# Crystals that contain molybdenum, computed Drude plasma energy, elastic constant C13 and product of resistivity and mean free path

The table below lists the Drude plasma energy, elastic constant C13 and product of resistivity and mean free path of 7 crystals that contain molybdenum, calculated with PBEsol in the unnamed plane-wave code.

```
crystal   structure  Drude plasma energy (eV)  C13 (GPa)  resistivity × mean free path (×10⁻¹⁶ Ω m²)
Nb2Mo        I4/mmm                      7.80        142                                         5.9
MoSiC2          R3m                      3.13        122                                        18.9
Ti3Cu2Mo      P-3m1                      3.80        103                                        10.0
Ti3MoGe2      P-3m1                      3.38         87                                        13.1
Ti3MoSi2      P-3m1                      3.39         86                                        12.8
Ti3Al2Mo      P-3m1                      1.59         76                                        40.4
Al4CuMo      I4/mmm                      4.28         59                                        23.9
```

There is a general tendency for the product of resistivity and mean free path to be smaller in crystals whose elastic constant C13 is higher. The tendency does not hold for MoSiC2 and Ti3MoSi2. Although the elastic constant C13 of MoSiC2 is higher (122 GPa, compared with 86 GPa), its product of resistivity and mean free path of 18.9 ×10⁻¹⁶ Ω m² is larger than the 12.8 ×10⁻¹⁶ Ω m² of Ti3MoSi2.